**Effective hole mass, band gap and effective electron mass for crystals that contain calcium**

Below are the effective hole mass, band gap and effective electron mass of 11 crystals that contain calcium. These were computed, not measured. We used PBE as run in FLEUR. A prior relaxation with PBEsol supplied the crystal structures. Unlike the other columns, the mean atomic mass was not computed. It was derived from the formula.

```
crystal	structure	mean atomic mass (u)	hole mass (mₑ)	band gap (eV)	electron mass (mₑ)
CaO	rock salt	28.0	0.85	3.64	0.557
CaMgS2	P4/mmm	32.1	0.46	2.20	0.336
SrCaO2	P-6m2	39.9	0.81	3.13	0.755
CaSb2O6	P-31m	42.2	3.24	2.95	0.405
CaMgGe	half-Heusler	45.7	1.05	0.70	0.342
CaMg2As2	P-3m1	47.7	0.24	1.21	0.370
CaBrCl	P2/m	51.8	2.12	4.83	0.713
Ca4Sb2O	I4/mmm	60.0	0.26	0.86	0.211
CaPbS2	R-3m	77.8	0.32	1.74	0.277
CaZnTe2	R-3m	90.2	0.34	0.38	0.246
CaMg2Bi2	P-3m1	101.3	0.10	0.57	0.045
```

A larger band gap generally went with a larger effective electron mass. This was a tendency, not a strict rule. An exception appeared with CaMgS2. Its band gap of 2.20 eV exceeded the 1.21 eV of CaMg2As2. Its effective electron mass of 0.336 mₑ was nonetheless smaller than that of CaMg2As2, which was 0.370 mₑ. Of all the crystals, CaBrCl reached the largest band gap: 4.83 eV. CaZnTe2 had the smallest band gap: 0.38 eV.